**Band gap and maximum zone-centre phonon frequency without LO shift for crystals that contain sulfur**

This table collects 9 crystals that contain sulfur together with their band gap and maximum zone-centre phonon frequency without LO shift. The values come from calculations with PBEsol, run in VASP.

```
crystal            band gap (eV)  max. phonon at Γ, no LO shift (cm⁻¹)
Hg2TeS (P3m1)                0.0                                237.37
Zn2BeSe2S (P3m1)             1.9                                528.22
PbS (NiAs type)              0.0                                238.22
LaPS4 (I-4)                  1.4                                544.01
Al2Cu2TeS3 (C2)              1.2                                421.29
HfBeAg2S4 (I-42m)            1.8                                477.84
BePbS2 (R-3m)                0.0                                325.64
PbSnS2 (P4/mmm)              0.0                                144.41
Cu4SO (P-43m)                1.1                                603.12
```

- Crystals with a larger band gap mostly have a higher maximum zone-centre phonon frequency without LO shift as well.
- HfBeAg2S4 and Cu4SO go against this. With 1.8 eV, HfBeAg2S4 has the larger band gap (for Cu4SO it is 1.1 eV), but the maximum zone-centre phonon frequency without LO shift of HfBeAg2S4, 477.84 cm⁻¹, is lower than that of Cu4SO, 603.12 cm⁻¹.
- On average, the band gap is 0.0 eV for the 3 crystals that contain lead and 1.2 eV for the remaining ones.

With PBEsol, calculated band gaps are usually smaller than the measured ones.